The table lists the effective electron mass and volume per atom of 12 crystals of space group P4mm that contain oxygen, calculated with r2SCAN+D3(BJ) in VASP. Mean atomic masses were determined from the formulae and are not outputs of the calculations.

```
crystal	electron mass (mₑ)	mean atomic mass (u)	volume per atom (Å³)
Bi2BrClO2	0.373	94.2	19.74
CdSnO2	0.343	65.8	16.69
ZnSn5O6	0.382	62.9	17.12
ZnCdSn2O4	0.393	59.9	14.88
MgSn5O6	0.375	59.5	17.30
MgSn3O4	0.461	55.6	17.30
ZnSnO2	0.525	54.0	16.59
MgHfO3	0.419	50.2	13.41
MgZnSn2O4	0.371	48.9	14.33
MgSnO3	0.251	38.2	13.53
MgZrO3	0.453	32.7	13.95
MgGeO3	0.267	29.0	11.08
```

Crystals with a higher mean atomic mass tend to have a larger volume per atom as well, though not without exceptions. An exception is seen for CdSnO2 and MgSn5O6: CdSnO2 has the higher mean atomic mass of the two (65.8 u against 59.5 u), yet its volume per atom is smaller (16.69 Å³ against 17.30 Å³).

Of the crystals listed, Bi2BrClO2 has the largest volume per atom, at 19.74 Å³, and MgGeO3 the smallest, at 11.08 Å³. Averaged over the 7 crystals that contain magnesium, the volume per atom is 14.41 Å³. For the remaining crystals the average is 17.00 Å³.